# Volumes per atom of crystals of space group Pm, calculated values

Calculations with SevenNet-l3i5+D3(BJ) in SevenNet 0.13.0 supply the volumes per atom of the 13 crystals of space group Pm shown below. The mean atomic mass is not a result of the calculations. It follows directly from the chemical formula.

| crystal | volume per atom (Å³) | mean atomic mass (u) |
|---|---|---|
| Bi2SeS2 | 26.2 | 112.2 |
| CdHg5S6 | 26.0 | 109.0 |
| WSeS | 18.6 | 98.3 |
| BaPbIClF2 | 25.3 | 90.8 |
| ZnCd2HgS4 | 23.9 | 77.4 |
| Mo2SeS3 | 18.0 | 61.2 |
| Ta3NbO10 | 14.1 | 56.8 |
| AlIn3N4 | 14.3 | 53.4 |
| Zr2HfTiO8 | 20.2 | 44.7 |
| SiGeSn2O8 | 10.5 | 38.8 |
| CsNaH2O2 | 18.0 | 31.7 |
| RbNaH2O2 | 15.8 | 23.7 |
| KNaH2O2 | 13.3 | 16.0 |

The values of volume per atom lie between 10.5 Å³, found for SiGeSn2O8, and 26.2 Å³, found for Bi2SeS2. In general, a higher mean atomic mass is accompanied by a larger volume per atom, though the relation is not strict. The tendency does not hold for Ta3NbO10 and CsNaH2O2. With a mean atomic mass of 56.8 u, Ta3NbO10 lies above CsNaH2O2 at 31.7 u, yet the volume per atom of Ta3NbO10 is smaller, with 14.1 Å³ against 18.0 Å³. An additional case of this kind is given by Mo2SeS3 and Zr2HfTiO8, for which the higher mean atomic mass belongs to Mo2SeS3 (61.2 u, compared with 44.7 u for Zr2HfTiO8), whereas the volume per atom of Mo2SeS3 is smaller (18.0 Å³, compared with 20.2 Å³).